The values in the table are computed ones: the density of states near the Fermi level and Fermi velocity of 9 elemental crystals, from WC runs in Quantum ESPRESSO. Before these calculations, the structures had already been relaxed with PBE.

```
crystal        DOS within 0.2 eV of the Fermi level (states/eV per atom)  mean Fermi velocity (×10⁵ m/s)
Ni (hcp)                                                            2.05                            1.96
Fe (fcc)                                                            1.62                            3.68
Rh (fcc)                                                            1.35                            5.91
Ru (hcp)                                                            0.83                            6.33
Hf (hcp)                                                            0.81                            3.56
Sn (I4_1/amd)                                                       0.51                           12.36
In (R-3m)                                                           0.42                           14.66
Au (hcp)                                                            0.31                           12.80
Ag (hcp)                                                            0.30                           12.53
```

Most crystals with a higher Fermi velocity show a lower density of states near the Fermi level, but this holds as a tendency rather than a rule. The tendency does not hold for Rh and Hf. The Fermi velocity of Rh is higher, 5.91 ×10⁵ m/s compared with 3.56 ×10⁵ m/s, but its density of states near the Fermi level, 1.35 states/eV per atom, is higher than that of Hf, 0.81 states/eV per atom. Ni has the highest density of states near the Fermi level in the table, at 2.05 states/eV per atom, and Ag has the lowest density of states near the Fermi level, at 0.30 states/eV per atom.